Properties of tin-doped crystals that contain arsenic: distance to the site's neighbours and change in volume per atom

Calculated values of distance to the site's neighbours and change in volume per atom are given below for 12 tin-doped crystals that contain arsenic. All calculations were performed with PBE in GPAW 26.7.0.

| crystal | crystal structure | defect | mean distance to neighbours (Å) | change in volume (%) |
|---|---|---|---|---|
| TaAs | I4_1md | Sn-doped, cell of 36 atoms | 2.7384 | 1.1 |
| Al4As3P | P-43m | Sn-doped, cell of 32 atoms | 2.6737 | 1.8 |
| In2AsP | P3m1 | Sn-doped, cell of 36 atoms | 2.6530 | 0.6 |
| Ga3SbAs2 | P3m1 | Sn-doped, cell of 36 atoms | 2.6070 | -0.1 |
| AlInSbAs | R3m | Sn-doped, cell of 28 atoms | 2.7677 | 1.0 |
| AlGa4As5 | R3m | Sn-doped, cell of 40 atoms | 2.6490 | 2.1 |
| GaInSbAs | P3m1 | Sn-doped, cell of 36 atoms | 2.7016 | 0.0 |
| AlGa3SbAs3 | P3m1 | Sn-doped, cell of 32 atoms | 2.6890 | 1.9 |
| GaInAs2 | P3m1 | Sn-doped, cell of 36 atoms | 2.7220 | 1.2 |
| AlGa2As3 | Imm2 | Sn-doped, cell of 30 atoms | 2.6774 | 2.6 |
| AlGaSbAs | Pmm2 | Sn-doped, −3% biaxial strain in the (001) plane, cell of 32 atoms | 2.6126 | 0.4 |
| BAs | zinc blende | Sn-doped, cell of 32 atoms | 2.2306 | 1.7 |

At the top of the range in distance to the site's neighbours stands Sn-doped AlInSbAs with 2.7677 Å. At the bottom stands Sn-doped BAs with 2.2306 Å. In these data, the distance to the site's neighbours gives no clear indication of the change in volume per atom. The crystals Sn-doped In2AsP and Sn-doped AlGa4As5 have nearly the same distance to the site's neighbours (2.6530 Å and 2.6490 Å) but clearly different values of change in volume per atom (0.6 % and 2.1 %).